## Summary of volume per atom and density across crystals that contain phosphorus

The table lists volume per atom and density for 10 crystals that contain phosphorus, calculated with PBEsol in the unnamed code. The mean atomic mass follows directly from the formula and is not a calculated value.

| crystal | structure | volume per atom (Å³) | mean atomic mass (u) | density (g/cm³) |
|---|---|---|---|---|
| TaNb3P4 | R-3m | 15.8 | 73 | 7.660 |
| AgBiPCl | Pmn2_1 | 23.2 | 96 | 6.856 |
| In6Sb2As3P | Cm | 24.4 | 99 | 6.751 |
| In3Bi2P | P3m1 | 33.4 | 132 | 6.566 |
| NiP | Cmcm | 11.8 | 45 | 6.308 |
| CdGeP2 | I-42d | 22.1 | 62 | 4.636 |
| Cs2AsPH4O8 | Pm | 15.1 | 31 | 3.472 |
| GaAlP2 | F-43m | 20.3 | 40 | 3.244 |
| GaAlP2 | Ima2 | 20.3 | 40 | 3.244 |
| Al3GaAsP3 | Cm | 20.9 | 40 | 3.156 |

The volume per atom is largest for In3Bi2P and smallest for NiP, at 33.4 Å³ and 11.8 Å³. Where the mean atomic mass is higher, the volume per atom is larger in most cases. The comparison between TaNb3P4 and Al3GaAsP3 breaks the pattern. The mean atomic mass is 73 u for TaNb3P4 and 40 u for Al3GaAsP3, but the volume per atom of TaNb3P4, 15.8 Å³, is smaller than the 20.9 Å³ found for Al3GaAsP3.